Calculated minimum direct gaps of crystals of space group I4/mmm

Set: 9 crystals of space group I4/mmm. Quantities: minimum direct gaps. Source: PBEsol calculations in Elk 10.4.9. Relaxation of the structures preceded these runs and used r2SCAN. The mean atomic mass was not computed in these runs. It is set by the composition.

\begin{tabular}{lrr}
\hline
crystal & minimum direct gap (eV) & mean atomic mass (u) \\
\hline
Sr2ZrO4 & 3.29 & 47.21 \\
AlO & 3.17 & 21.49 \\
Ba2SnO4 & 3.10 & 65.34 \\
SrO2 & 2.80 & 39.87 \\
K2PdH4 & 2.62 & 26.95 \\
GaO & 1.48 & 42.86 \\
Sc2InN3 & 0.51 & 41.13 \\
InO & 0.48 & 65.41 \\
BaBe2P2 & 0.24 & 43.46 \\
\hline
\end{tabular}

The minimum direct gap and the mean atomic mass show no clear relation in this table. Only one element is swapped, moving down its group. The minimum direct gap goes down step by step: AlO 3.17 eV, GaO 1.48 eV, InO 0.48 eV. Of all entries, Sr2ZrO4 shows the largest minimum direct gap, 3.29 eV. At the other end is BaBe2P2, with 0.24 eV.